Below are 6 crystals of space group Pmc2_1 that contain selenium. For each, the table gives band gap, lattice parameter a and lattice parameter b as calculated with rev-vdW-DF2 in CP2K.

| crystal | band gap (eV) | a (Å) | b (Å) |
|---|---|---|---|
| Mo2SeS3 | 0.83 | 3.2209 | 5.574 |
| Sn2SeS | 0.77 | 4.1585 | 4.503 |
| GeSnSe2 | 0.64 | 4.0812 | 4.517 |
| Sn2TeSe | 0.51 | 4.3981 | 4.697 |
| Ge2TeSe | 0.50 | 4.0969 | 4.506 |
| Pb2TeSe | 0.47 | 4.5407 | 4.557 |

A larger band gap mostly goes with a smaller lattice parameter a in this table. Compare Sn2SeS with GeSnSe2. Sn2SeS has the larger band gap (0.77 eV against 0.64 eV), but its lattice parameter a is larger (4.1585 Å against 4.0812 Å). Down one group: Ge2TeSe 4.0969 Å, Sn2TeSe 4.3981 Å, Pb2TeSe 4.5407 Å. The lattice parameter a rises at each step.